# Calculated density of states near the Fermi level and maximum shift of a host atom of point defects in crystals that contain molybdenum

For 10 point defects in crystals that contain molybdenum we calculated the density of states near the Fermi level and maximum shift of a host atom with r2SCAN in the unnamed plane-wave code, and the results are in the table below.

```
crystal     crystal structure                                                            defect  DOS within 0.4 eV of the Fermi level (states/eV per atom)  max. shift of a host atom (Å)
Ti3Mo3P4C2              P-3m1                                 Ti interstitial, cell of 49 atoms                                                       0.40                            1.8
TaWMoN3                    R3                                  C interstitial, cell of 25 atoms                                                       0.38                            0.7
Sr4AlMoO8                Cmmm                                 Mo interstitial, cell of 29 atoms                                                       0.12                            0.7
W3Mo                     Cmmm                                  C interstitial, cell of 37 atoms                                                       0.49                            0.4
TiAl6Mo                  C2/m                                  O interstitial, cell of 25 atoms                                                       0.30                            0.2
W3Mo5N8                    Pm                        Mo vacancy (site 4 of 5), cell of 31 atoms                                                       0.34                            0.2
Ta2WMoP4                 Amm2          P vacancy (next to 1 Mo, 4 Ta and 1 W), cell of 23 atoms                                                       0.43                            0.1
WMo                      C2/m               Mo vacancy (next to 4 Mo and 4 W), cell of 23 atoms                                                       0.54                            0.0
W6Mo                     C2/m                W vacancy (next to 2 Mo and 6 W), cell of 27 atoms                                                       0.46                            0.0
W2MoSi5Ge                  Cm  Ge-on-Si antisite (next to 1 Mo, 5 Si and 4 W), cell of 27 atoms                                                       0.11                            0.0
```

In terms of density of states near the Fermi level, the Ge-on-Si antisite in W2MoSi5Ge sits at the low end with 0.11 states/eV per atom and the Mo vacancy in WMo at the high end with 0.54 states/eV per atom. For these crystals, knowing the maximum shift of a host atom tells you little about the density of states near the Fermi level.